Density and mean nearest-neighbour distance for crystals that contain calcium

This table holds calculated density and mean nearest-neighbour distance for 16 crystals that contain calcium. The calculations used PBE as implemented in VASP 6.6.1. Mean atomic mass is taken from the formula, not from the calculations.

| crystal | density (g/cm³) | mean nearest-neighbour distance (Å) | mean atomic mass (u) |
|---|---|---|---|
| CaZnCd2O4 (P1) | 5.13 | 2.11 | 49.28 |
| BaCaSn2O6 (Imm2) | 6.09 | 2.18 | 51.08 |
| SrCaTeS (R3m) | 3.96 | 3.04 | 71.84 |
| CsCaI2Cl (P4/mmm) | 3.58 | 3.17 | 92.45 |
| Ca2PbBr6 (P-3m1) | 4.43 | 3.09 | 85.20 |
| CaSn2Pb (P4/mmm) | 7.08 | 3.42 | 121.17 |
| CaY (CsCl type) | 2.99 | 3.59 | 64.49 |
| Ca5CdO6 (P2/m) | 4.02 | 2.40 | 34.07 |
| CaTiPN (R3m) | 3.66 | 2.34 | 33.23 |
| SrCaTi2O6 (Amm2) | 4.41 | 2.03 | 31.94 |
| SrCaHf2O4F4 (Pm) | 6.63 | 2.17 | 52.06 |
| CaMnO2 (C2/m) | 4.23 | 2.29 | 31.75 |
| CaMgO2 (Fd-3m) | 3.38 | 2.24 | 24.10 |
| CaNi4O8 (R-3m) | 4.20 | 1.95 | 30.99 |
| CaPbO3 (cubic perovskite) | 6.39 | 2.30 | 59.05 |
| Ba2CaZrHf2O9 (Amm2) | 6.85 | 2.20 | 60.46 |

CaNi4O8 sits at the bottom in mean nearest-neighbour distance with 1.95 Å. CaY sits at the top with 3.59 Å. Where the mean atomic mass is higher, the mean nearest-neighbour distance is usually larger too. Ba2CaZrHf2O9 has a higher mean atomic mass than Ca5CdO6 (60.46 u against 34.07 u). Its mean nearest-neighbour distance is nevertheless smaller: 2.20 Å against 2.40 Å.